# Table of Young's modulus and lattice parameter a for a set of crystals of space group Fmm2 that contain phosphorus

Here are 8 crystals of space group Fmm2 that contain phosphorus with their Young's modulus and lattice parameter a. Every value was computed with PET-OMat-S, and the runs were done in UPET. Keep in mind that these calculations say nothing about whether every crystal here can be made. Some are known only on paper.

```
crystal        Young's modulus (GPa)   a (Å)
TaNbP2                           305  6.6923
AlB3As2P2                        212  6.9768
Al2Ga2PN3                        210  6.7008
Ga2B2SbP3                        144  7.1680
AlGa3Sb2P2                        88  8.2764
Al2GaIn5Sb2P6                     76  8.3554
In2CdSnAs2P2                      70  8.6071
Ga4In4Sb5AsP2                     64  8.7224
```

As a rule, though not without exceptions, a crystal with a higher Young's modulus in this table has a smaller lattice parameter a. An exception to this trend shows up with AlB3As2P2 and Al2Ga2PN3. Although AlB3As2P2 has the higher Young's modulus of the two (212 GPa against 210 GPa), its lattice parameter a is larger, at 6.9768 Å against 6.7008 Å.

For the 3 entries that contain indium, the mean lattice parameter a comes to 8.5616 Å, while the remaining crystals average 7.1629 Å. Among these crystals, Ga4In4Sb5AsP2 has the largest lattice parameter a, at 8.7224 Å, while TaNbP2 has the smallest lattice parameter a, at 6.6923 Å.